The table below gives the change in volume per atom and distance to the site's neighbours of 11 point defects in crystals that contain zinc, calculated with PBEsol in VASP 6.6.1.

| crystal | crystal structure | defect | change in volume (%) | mean distance to neighbours (Å) |
|---|---|---|---|---|
| Mg3Zn2O5 | Immm | 20% As | 27.6 | 2.6911 |
| ZrZn4As2P2 | P4/mmm | 25% Te | 2.7 | 2.8128 |
| MgZn2CdS4 | Amm2 | Bi-doped, cell of 32 atoms | 2.7 | 2.7694 |
| Zn3Cd3SeS5 | P3m1 | Bi-doped, cell of 36 atoms | 2.1 | 2.7794 |
| Zn2TeSe | P3m1 | Cd-doped, cell of 36 atoms | 1.3 | 2.6868 |
| CdZnS2 | P3m1 | 11.1% Sb | 1.0 | 2.6542 |
| ZnSnN2 | R3m | C-doped, cell of 28 atoms | 0.3 | 2.0863 |
| ZnCdO2 | P3m1 | 16.7% In | 0.2 | 2.1332 |
| ZnIn4CdS8 | I-4m2 | Hf-doped, cell of 28 atoms | 0.1 | 2.5421 |
| ZnCdSiGeO6 | R3 | Ga-doped, cell of 40 atoms | −0.3 | 2.2263 |
| MgZn3O4 | P3m1 | 16.7% Li | −0.7 | 1.9790 |

Crystals with a larger change in volume per atom tend, on the whole, to have a larger distance to the site's neighbours as well. An exception is Mg3Zn2O5 with 20% As compared with Bi-doped Zn3Cd3SeS5: although the change in volume per atom of Mg3Zn2O5 with 20% As is larger (27.6 % against 2.1 %), its distance to the site's neighbours is smaller (2.6911 Å against 2.7794 Å). At 27.6 %, the change in volume per atom of Mg3Zn2O5 with 20% As exceeds that of every other entry, and at −0.7 %, the change in volume per atom of MgZn3O4 with 16.7% Li is below all the rest.